This table holds the density of states near the Fermi level and lattice parameter a of 7 crystals with the fluorite structure. All values were computed in GPAW at the SCAN level.

```
crystal	DOS within 0.2 eV of the Fermi level (states/eV per atom)	a (Å)
TiH2	0.54	4.397
CoSi2	0.32	5.312
NiSi2	0.28	5.381
RuSi2	0.70	5.625
CoMo2	1.19	5.686
PtPb2	0.45	6.691
SiPb2	0.47	7.014
```

The lattice parameter a is largest for SiPb2 (7.014 Å) and smallest for TiH2 (4.397 Å). Knowing the density of states near the Fermi level of a crystal in this set says little about its lattice parameter a.